Computed ionisation energy, minimum direct gap and electron affinity for films that contain oxygen

The table lists the ionisation energy, minimum direct gap and electron affinity of 10 films that contain oxygen, which we calculate with HSE06@PBE in GPAW. A relaxation with PBEsol provides the crystal structures used here.

```
crystal,crystal structure,film,ionisation energy (eV),minimum direct gap (eV),electron affinity (eV)
CsSbO2(001),C2/c,9.4 Å,5.13,3.493,1.65
Mg2ZnO3(010),Immm,8.5 Å,6.38,4.222,2.16
SrCa3O4(010),C2/m,5.2 Å,4.37,2.779,1.59
Mg4ZnO5(010),Immm,8.4 Å,6.33,4.496,1.84
HfGeO4(010),P2_1/m,5.8 Å,9.03,6.203,2.83
Li2PdO2(010),Immm,5.7 Å,5.43,3.251,2.40
MgCd2O3(11-20),P3m1,3.4 Å,6.83,3.139,3.70
ZrHfO4(010),P2_1/m,6.9 Å,8.06,6.306,1.77
CaO(001),rock salt,7.2 Å,5.31,4.249,1.06
MgTaNbO6(100),P-42_1m,9.5 Å,9.22,4.870,4.35
```

The ionisation energy ranges from 4.37 eV for SrCa3O4(010) to 9.22 eV for MgTaNbO6(100). The ionisation energy mostly increases along with the electron affinity: a larger electron affinity usually comes with a higher ionisation energy. Li2PdO2(010) departs from this trend: its electron affinity is larger than that of ZrHfO4(010) (2.40 eV against 1.77 eV), yet its ionisation energy is lower (5.43 eV against 8.06 eV).